The table lists the density of states near the Fermi level and work function of 9 films with (010) faces that contain germanium, calculated with PBEsol in VASP 6.6.1.

<table>
<tr><th>crystal</th><th>crystal structure</th><th>film</th><th>DOS within 0.2 eV of the Fermi level (states/eV per atom)</th><th>work function (eV)</th></tr>
<tr><td>NiPtGe(010)</td><td>Pmmn</td><td>11.0 Å</td><td>0.604</td><td>5.01</td></tr>
<tr><td>NiIrGe2(010)</td><td>P2_1/m</td><td>5.4 Å</td><td>0.488</td><td>4.80</td></tr>
<tr><td>NiPtSiGe(010)</td><td>Pmc2_1</td><td>11.8 Å</td><td>0.489</td><td>4.78</td></tr>
<tr><td>Pt2SiGe(010)</td><td>Pmc2_1</td><td>18.0 Å</td><td>0.372</td><td>4.71</td></tr>
<tr><td>TiSiGe(010)</td><td>C2/c</td><td>12.5 Å</td><td>0.508</td><td>4.59</td></tr>
<tr><td>Ti2Si3Ge(010)</td><td>P2/c</td><td>8.3 Å</td><td>0.564</td><td>4.54</td></tr>
<tr><td>Pt4Si2GePb(010)</td><td>–</td><td>12 Å, Pb at the surface</td><td>0.398</td><td>4.18</td></tr>
<tr><td>MgScGe2(010)</td><td>Amm2</td><td>6.1 Å</td><td>0.753</td><td>4.07</td></tr>
<tr><td>AlPt2Ge3(010)</td><td>–</td><td>12 Å, Al at the surface</td><td>0.490</td><td>3.99</td></tr>
</table>

Of all entries, MgScGe2(010) has the highest density of states near the Fermi level, 0.753 states/eV per atom, and Pt2SiGe(010) the lowest, 0.372 states/eV per atom. Sorting by work function gives no clear order in density of states near the Fermi level. For the 5 crystals that contain silicon, the mean density of states near the Fermi level comes to 0.466 states/eV per atom. The remaining crystals average 0.584 states/eV per atom.